**Data for films that contain arsenic: mean nearest-neighbour distance, electron affinity and surface energy**

Listed here are the mean nearest-neighbour distance, electron affinity and surface energy of 7 films that contain arsenic, each value calculated with PBEsol in Quantum ESPRESSO 7.5.

| crystal | crystal structure | film | mean nearest-neighbour distance (Å) | electron affinity (eV) | surface energy (J/m²) |
|---|---|---|---|---|---|
| KSnAs(10-10) | P6_3mc | 7.1 Å | 2.84 | 2.771 | 0.55 |
| CaAlAs(11-20) | P3m1 | 5.9 Å | 2.64 | 3.627 | 0.75 |
| In5Sb2As3(11-20) | R3m | 4.4 Å | 2.63 | 3.682 | 0.39 |
| Al3Sb2As(010) | Imm2 | 6.4 Å | 2.54 | 5.070 | 0.70 |
| Ga2In2SbAs3(010) | Cm | 8.4 Å | 2.53 | 3.935 | 0.45 |
| PdAs2(001) | Pa-3 | 6.0 Å | 2.40 | 4.818 | 0.89 |
| AlGa3As3P(11-20) | R3m | 7.9 Å | 2.40 | 4.173 | 0.74 |

The electron affinity of Al3Sb2As(010), 5.070 eV, is the largest in the table, and that of KSnAs(10-10), 2.771 eV, is the smallest. Where the mean nearest-neighbour distance is larger, the electron affinity tends to be smaller.

I note Al3Sb2As(010) and AlGa3As3P(11-20) as one departure from the rule. The mean nearest-neighbour distance of Al3Sb2As(010) (2.54 Å) is larger than that of AlGa3As3P(11-20) (2.40 Å), and still its electron affinity, 5.070 eV, is larger than 4.173 eV. I would point to Al3Sb2As(010) and Ga2In2SbAs3(010), whose mean nearest-neighbour distance is 2.54 Å and 2.53 Å, nearly the same, while the electron affinity is 5.070 eV for Al3Sb2As(010) and 3.935 eV for Ga2In2SbAs3(010).